# Density of states near the Fermi level and formation energy for a set of crystals that contain cobalt

We calculated the density of states near the Fermi level and formation energy of 11 crystals that contain cobalt with r2SCAN. The calculations used GPAW. The table gives the results. The mean atomic mass comes from the chemical formula, not from the calculations.

| crystal | mean atomic mass (u) | DOS within 0.2 eV of the Fermi level (states/eV per atom) | formation energy (eV/atom) |
|---|---|---|---|
| CoPtO2 (R-3m) | 71.50 | 0.1 | -1.06 |
| Al4CoPtRh2 (P4/mmm) | 70.97 | 0.3 | -0.94 |
| LuCoCuP2 (I-4m2) | 71.88 | 0.3 | -0.77 |
| CoPtSi2 (P2_1) | 77.55 | 0.4 | -0.32 |
| CoPdSi2 (P2_1) | 55.38 | 0.4 | -0.29 |
| FeCo2Si6 (P-3m1) | 38.02 | 0.5 | -0.28 |
| FeCoPdPt (Pmmm) | 104.07 | 0.5 | -0.20 |
| NbCo2Pt (Heusler) | 101.46 | 0.9 | -0.19 |
| MnCo2Sn (Heusler) | 72.88 | 0.4 | -0.15 |
| CoP (rock salt) | 44.95 | 0.8 | 0.05 |
| V2Co (antifluorite) | 53.61 | 1.5 | 0.41 |

The density of states near the Fermi level is highest for V2Co, at 1.5 states/eV per atom, and lowest for CoPtO2, at 0.1 states/eV per atom. Crystals with a higher formation energy tend to have a higher density of states near the Fermi level. MnCo2Sn and FeCo2Si6 go against this trend. The formation energy of MnCo2Sn is higher (-0.15 eV/atom against -0.28 eV/atom). Yet its density of states near the Fermi level is lower: 0.4 states/eV per atom against 0.5 states/eV per atom.